## Table of mean nearest-neighbour distance and surface energy for films that contain germanium

For 11 films that contain germanium, the table gives the mean nearest-neighbour distance and surface energy as calculated with PET-OMAD-S in UPET.

```
crystal            crystal structure    film  mean nearest-neighbour distance (Å)  surface energy (J/m²)
SiGeN2O(010)                      Cm   7.5 Å                                 1.69                   1.94
MgGeO3(001)                     C2/m  17.2 Å                                 1.80                   1.39
ZnGeAsP(11-20)                   R3m   5.9 Å                                 2.31                   0.73
NiPdGe2(100)                  Pmn2_1   5.3 Å                                 2.36                   1.36
Pt2Ge(10-10)                   P-62m  17.6 Å                                 2.48                   1.52
Ge3TeSeS(11-20)                 P3m1   5.9 Å                                 2.49                   0.48
W3Si5Ge(100)                    Fmm2   4.6 Å                                 2.53                   2.16
LaAl2Ge2(11-20)                P-3m1   6.5 Å                                 2.63                   0.85
AuGe2SbTe5(11-20)               P3m1   6.3 Å                                 2.75                   0.43
Ge3SnTe4(010)                     Cm  10.6 Å                                 2.78                   0.45
GeTe(11-20)                      R3m  16.6 Å                                 2.80                   0.36
```

At the top of the range of surface energy is W3Si5Ge(100) with 2.16 J/m². At the bottom is GeTe(11-20) with 0.36 J/m². In most cases, a crystal with a higher surface energy has a smaller mean nearest-neighbour distance.

W3Si5Ge(100) goes against this tendency. Its surface energy is higher than that of ZnGeAsP(11-20) (2.16 J/m² against 0.73 J/m²), yet its mean nearest-neighbour distance, 2.53 Å, is larger than the 2.31 Å of ZnGeAsP(11-20). Grouping the crystals helps here: the 4 that contain tellurium have a mean surface energy of 0.43 J/m², the rest a mean of 1.42 J/m².